Change in volume per atom, substitution energy and distance to the site's neighbours of antimony-doped crystals

We calculated the change in volume per atom, substitution energy and distance to the site's neighbours of 11 antimony-doped crystals with MACE-MPA-0, using MACE, and the results are collected in the table.

| crystal | crystal structure | defect | change in volume (%) | substitution energy (eV) | mean distance to neighbours (Å) |
|---|---|---|---|---|---|
| InNi3 | Cu3Au type | Sb-doped, cell of 32 atoms | -0.3 | -0.699 | 2.63 |
| Ba2TaBiO6 | R-3 | Sb-doped, cell of 40 atoms | 0.3 | 0.086 | 2.37 |
| SiGe | Imm2 | Sb-doped, cell of 32 atoms | 0.3 | 0.318 | 2.63 |
| FeSe2 | Pnnm | Sb-doped, cell of 24 atoms | 2.0 | 0.567 | 2.52 |
| SiGeSn2O8 | Cmm2 | Sb-doped, cell of 24 atoms | 1.1 | 1.216 | 2.04 |
| ZnTe | zinc blende | Sb-doped, cell of 32 atoms | 0.5 | 1.250 | 2.62 |
| PbF2 | fluorite | Sb-doped, cell of 24 atoms | 1.0 | 1.663 | 2.50 |
| Cd2SeS | P3m1 | Sb-doped, cell of 36 atoms | 1.2 | 1.780 | 2.78 |
| Si3GeO8 | Immm | Sb-doped, cell of 48 atoms | 2.6 | 2.374 | 1.98 |
| HfSiO4 | Cmmm | Sb-doped, cell of 24 atoms | 5.5 | 3.619 | 2.04 |
| HfN | rock salt | Sb-doped, cell of 54 atoms | 1.2 | 7.396 | 2.34 |

The highest substitution energy in the table belongs to Sb-doped HfN, at 7.396 eV, and the lowest to Sb-doped InNi3, at -0.699 eV. On the whole, crystals with a larger change in volume per atom also have a higher substitution energy, though the pattern is not without exceptions. One exception is Sb-doped FeSe2 compared with Sb-doped PbF2. Although the change in volume per atom of Sb-doped FeSe2 is larger, at 2.0 % against 1.0 %, its substitution energy of 0.567 eV is lower than the 1.663 eV of Sb-doped PbF2. We treat the defects as neutral, with energies for atoms exchanged with the pure elements.